This table holds calculated surface energy and mean nearest-neighbour distance for 10 films that contain oxygen. The calculations were done in MACE at the MACE-MPA-0+D3(BJ) level.

\begin{tabular}{lrrrr}
\hline
crystal & crystal structure & film & surface energy (J/m²) & mean nearest-neighbour distance (Å) \\
\hline
LaScO3(001) & Pnma & 11.3 Å & 1.48 & 2.1239 \\
ScInO3(11-20) & R3c & 10.8 Å & 1.66 & 2.0636 \\
Mg4ZnO5(100) & C2/m & 17.2 Å & 3.16 & 2.0370 \\
KLaTi2O6(100) & I-42m & 10.9 Å & 1.17 & 1.9997 \\
Mg2ZnCdO4(11-20) & P3m1 & 6.7 Å & 1.27 & 1.9623 \\
InGaZnO4(11-20) & R3m & 5.0 Å & 1.37 & 1.9549 \\
MgZn2O3(010) & Imm2 & 14.5 Å & 1.28 & 1.9535 \\
ScAlO3(001) & C2/m & 12.8 Å & 1.34 & 1.9210 \\
InCuO2(11-20) & P6\_3/mmc & 6.7 Å & 1.09 & 1.9133 \\
NaNO2(010) & Imm2 & 13.5 Å & 0.56 & 1.5518 \\
\hline
\end{tabular}

As a rule, the surface energy is higher where the mean nearest-neighbour distance is larger, though the rule is not strict. Compare KLaTi2O6(100) with ScAlO3(001). The mean nearest-neighbour distance of KLaTi2O6(100) is larger (1.9997 Å against 1.9210 Å), while its surface energy is lower (1.17 J/m² against 1.34 J/m²), contrary to the tendency. Likewise, LaScO3(001) does not follow the tendency when set beside Mg4ZnO5(100). Although LaScO3(001) has a larger mean nearest-neighbour distance than Mg4ZnO5(100) (2.1239 Å and 2.0370 Å), its surface energy is lower, at 1.48 J/m² against 3.16 J/m² for Mg4ZnO5(100). The largest mean nearest-neighbour distance in the table belongs to LaScO3(001), at 2.1239 Å. The smallest belongs to NaNO2(010), at 1.5518 Å.